**Computed elastic constant C13, Young's modulus and Debye temperature of crystals of space group P3m1**

The table that follows gives calculated values of elastic constant C13, Young's modulus and Debye temperature for 16 crystals of space group P3m1. All calculations were run in LAMMPS 22 Jul 2025 with EAM.

| crystal | C13 (GPa) | Young's modulus (GPa) | elastic Debye temperature (K) |
|---|---|---|---|
| Ti2AlCu | 53.7 | 80 | 330.6 |
| Al3CuPt | 60.0 | 36 | 178.8 |
| TiCu | 65.0 | 88 | 312.8 |
| AlCu7Ag8 | 76.9 | 88 | 254.2 |
| NiAg | 79.9 | 101 | 271.8 |
| AlCuAg | 84.3 | 101 | 307.6 |
| Cu3AgPt2 | 89.7 | 124 | 252.4 |
| Co5Ni4Ag | 93.9 | 152 | 369.6 |
| CoCu3Pt2 | 100.1 | 125 | 259.4 |
| Co3Ni2Pd | 112.1 | 171 | 382.6 |
| Co3Ni2Pd5 | 112.8 | 145 | 321.5 |
| FeCoPt | 114.2 | 133 | 270.9 |
| Fe3CoPt2 | 120.0 | 124 | 263.1 |
| FeCo3Pt2 | 146.0 | 147 | 284.9 |
| CoNiPt2 | 161.6 | 168 | 277.7 |
| CoPdPt | 171.5 | 192 | 307.5 |

- Crystals with a higher elastic constant C13 tend to have a higher Young's modulus as well.
- The tendency is not without exceptions. Thus Fe3CoPt2 has a higher elastic constant C13 than Co5Ni4Ag (120.0 GPa against 93.9 GPa), yet its Young's modulus is lower: 124 GPa compared with 152 GPa.
- Another departure concerns FeCo3Pt2, whose elastic constant C13 of 146.0 GPa is higher than the 112.1 GPa of Co3Ni2Pd. Even so, the Young's modulus of FeCo3Pt2 (147 GPa) is lower than that of Co3Ni2Pd (171 GPa).
- The 9 crystals that contain cobalt have a mean elastic constant C13 of 125.8 GPa, compared with 72.8 GPa for the rest.